The numbers below are calculated, not measured: distance to the site's neighbours, change in volume per atom and maximum gap near the Fermi level for 18 point defects in crystals that contain oxygen, obtained with PBEsol in VASP.

\begin{tabular}{lrrrrr}
\hline
crystal & crystal structure & defect & mean distance to neighbours (Å) & change in volume (\%) & max. gap near the Fermi level (eV) \\
\hline
Ba2SrTi3O9 & P4mm & 11.1\% Cl & 2.6552 & 12.196 & 1.028 \\
TiZnO3 & R3c & Au-doped, cell of 40 atoms & 2.2821 & 1.655 & 1.615 \\
Ga2O3 & R-3c & Gd-doped, cell of 40 atoms & 2.2518 & 3.012 & 2.390 \\
ZrHf3O8 & P-4m2 & 16.7\% Bi & 2.2136 & 3.003 & 2.269 \\
La3ScO6 & R3 & Zr-doped, cell of 30 atoms & 2.1895 & -1.550 & 3.390 \\
ScAlCu2O4 & P2/m & 12.5\% Cd & 2.1218 & 1.880 & 1.349 \\
ScAl3O6 & R3 & Ge-doped, cell of 40 atoms & 2.1128 & -0.045 & 2.924 \\
Sr2ZrSnO6 & I4/m & 16.7\% N & 2.1046 & 2.041 & 2.949 \\
ZrSiO4 & I4\_1/amd & Se-doped, cell of 48 atoms & 2.1036 & 3.082 & 3.167 \\
MnHO2 & P2\_1/c & 12.5\% Zn & 2.0964 & -2.504 & 0.331 \\
BaSrTi2O6 & I4mm & 16.7\% N & 2.0132 & 1.290 & 0.537 \\
ScTaO4 & I4\_1md & W-doped, cell of 36 atoms & 1.9731 & -0.295 & 2.599 \\
SiGeO4 & Cmmm & Ti-doped, −2.25\% biaxial strain in the (001) plane, cell of 24 atoms & 1.9040 & 0.781 & 1.909 \\
MgZnO2 & Cm & Ga-doped, cell of 36 atoms & 1.8926 & 0.788 & 1.798 \\
AlBiO3 & R3c & Si-doped, cell of 40 atoms & 1.8202 & -1.012 & 2.595 \\
LiIO3 & P6\_3 & W-doped, cell of 30 atoms & 1.8072 & -4.276 & 2.947 \\
SnSiO4 & Cmmm & 6.25\% F, +0.8\% biaxial strain in the (001) plane & 1.7506 & 1.254 & 1.428 \\
La3FeO6 & Cmc2\_1 & 8.33\% N & 1.7346 & 0.285 & 0.481 \\
\hline
\end{tabular}

The maximum gap near the Fermi level ranges from 0.331 eV for MnHO2 with 12.5% Zn up to 3.390 eV for Zr-doped La3ScO6. Maximum gap near the Fermi level and distance to the site's neighbours don't seem to be connected in any obvious way here. The mean maximum gap near the Fermi level is 1.060 eV for the 3 crystals that contain titanium and 2.168 eV for all the others.